Here we compare 6 crystals of space group R-3m. For each, the table gives the c-axis product of resistivity and mean free path and elastic constant C12. These were calculated with PBEsol, using VASP 6.6.1.

```json
[
  {"crystal": "AgInTe2", "c-axis product of resistivity and mean free path (×10⁻¹⁶ Ω m²)": 13.260, "C12 (GPa)": 42.9},
  {"crystal": "In2SbP", "c-axis product of resistivity and mean free path (×10⁻¹⁶ Ω m²)": 11.906, "C12 (GPa)": 50.8},
  {"crystal": "ZrTaSi2", "c-axis product of resistivity and mean free path (×10⁻¹⁶ Ω m²)": 13.301, "C12 (GPa)": 81.1},
  {"crystal": "Hf2Al3Rh", "c-axis product of resistivity and mean free path (×10⁻¹⁶ Ω m²)": 9.762, "C12 (GPa)": 83.5},
  {"crystal": "Mg2Ni3B", "c-axis product of resistivity and mean free path (×10⁻¹⁶ Ω m²)": 7.265, "C12 (GPa)": 89.7},
  {"crystal": "TiMo3", "c-axis product of resistivity and mean free path (×10⁻¹⁶ Ω m²)": 5.101, "C12 (GPa)": 166.2}
]
```

Crystals with a larger c-axis product of resistivity and mean free path mostly have a lower elastic constant C12. This is a tendency, not a strict rule. One exception is ZrTaSi2 against AgInTe2. ZrTaSi2 has the larger c-axis product of resistivity and mean free path (13.301 ×10⁻¹⁶ Ω m² against 13.260 ×10⁻¹⁶ Ω m²). Yet its elastic constant C12 is higher: 81.1 GPa against 42.9 GPa.